## Table of volume per atom and formation energy: crystals that contain indium

Calculated values of volume per atom and formation energy follow for 14 crystals that contain indium. Method: PET-MAD-S 1.6. Program: UPET. The mean atomic mass comes from the formula, not from the calculations.

```
crystal       structure  volume per atom (Å³)  formation energy (eV/atom)  mean atomic mass (u)
Al3InN4            C2/m                   9.4                       -0.96                    31
Sc2AlInN4          P2/m                  10.9                       -1.38                    36
AlGa4InN6            Cm                  11.9                       -0.71                    42
ScInN2             Pmmm                  11.9                       -1.07                    47
Al2InAsP2            Cm                  22.9                       -0.58                    51
Li2In2SeS3           C2                  23.6                       -1.13                    52
RbMgInP2          P-4m2                  30.7                       -0.56                    57
InBAsP             Pmm2                  18.9                        0.02                    58
InBAsP             P3m1                  19.3                        0.03                    58
Rb2InAgBrCl5       I4mm                  29.0                       -1.61                    65
GaInSbAs         Pmn2_1                  28.4                       -0.28                    95
AlGaInSb3          Imm2                  31.1                       -0.23                    96
In2SbAs          Pmn2_1                  31.5                       -0.29                   107
InCuTe2           I-42d                  30.3                       -0.37                   108
```

The smallest volume per atom is that of Al3InN4, 9.4 Å³. The largest is that of In2SbAs, 31.5 Å³. On the whole, the mean atomic mass is higher where the volume per atom is larger. RbMgInP2 and GaInSbAs are an exception. The volume per atom of RbMgInP2, 30.7 Å³, exceeds that of GaInSbAs, 28.4 Å³, yet the mean atomic mass of RbMgInP2 is lower: 57 u against 95 u. The same holds for Li2In2SeS3 compared with InBAsP (Pmm2). The volume per atom of Li2In2SeS3, 23.6 Å³, is larger than the 18.9 Å³ of InBAsP (Pmm2), yet its mean atomic mass, 52 u, is lower than 58 u. Among the crystals, the 4 that contain nitrogen average 11.0 Å³ in volume per atom. The others average 26.6 Å³. RbMgInP2 (30.7 Å³) and AlGaInSb3 (31.1 Å³) are close in volume per atom, yet their mean atomic mass values, 57 u and 96 u, differ clearly.